## Crystals that contain iodine: static permittivity, shear modulus and heat capacity at 300 K

Listed are 11 crystals that contain iodine together with their static permittivity, shear modulus and heat capacity at 300 K. The numbers come from calculations with PBEsol, run in Quantum ESPRESSO 7.5.

<table>
<tr><th>crystal</th><th>static relative permittivity</th><th>shear modulus (GPa)</th><th>isobaric heat capacity at 300 K (J/(K·mol of atoms))</th></tr>
<tr><td>RbI (rock salt)</td><td>5.32</td><td>5.29</td><td>26</td></tr>
<tr><td>LiIO3 (P6_3)</td><td>8.96</td><td>27.13</td><td>20</td></tr>
<tr><td>CsI (rock salt)</td><td>5.52</td><td>4.41</td><td>26</td></tr>
<tr><td>Na4IBr3 (Pm-3m)</td><td>7.71</td><td>11.01</td><td>26</td></tr>
<tr><td>RbI (CsCl type)</td><td>8.11</td><td>7.83</td><td>27</td></tr>
<tr><td>Rb4ICl3 (Pm-3m)</td><td>7.40</td><td>7.17</td><td>27</td></tr>
<tr><td>SrIF (P4/nmm)</td><td>7.81</td><td>13.80</td><td>24</td></tr>
<tr><td>TlI (rock salt)</td><td>16.87</td><td>7.44</td><td>26</td></tr>
<tr><td>CaI2 (Pnnm)</td><td>7.74</td><td>8.57</td><td>25</td></tr>
<tr><td>LiI (wurtzite)</td><td>5.00</td><td>4.61</td><td>23</td></tr>
<tr><td>K2IBr (P4/mmm)</td><td>6.08</td><td>7.06</td><td>26</td></tr>
</table>

Of all entries, TlI has the highest static permittivity (16.87) and LiI has the lowest static permittivity (5.00). Crystals with a higher shear modulus tend to have a higher static permittivity as well, though the trend has exceptions. There are exceptions, Na4IBr3 among them. Its shear modulus (11.01 GPa) is higher than that of TlI (7.44 GPa), while its static permittivity (7.71) is lower than that of TlI (16.87).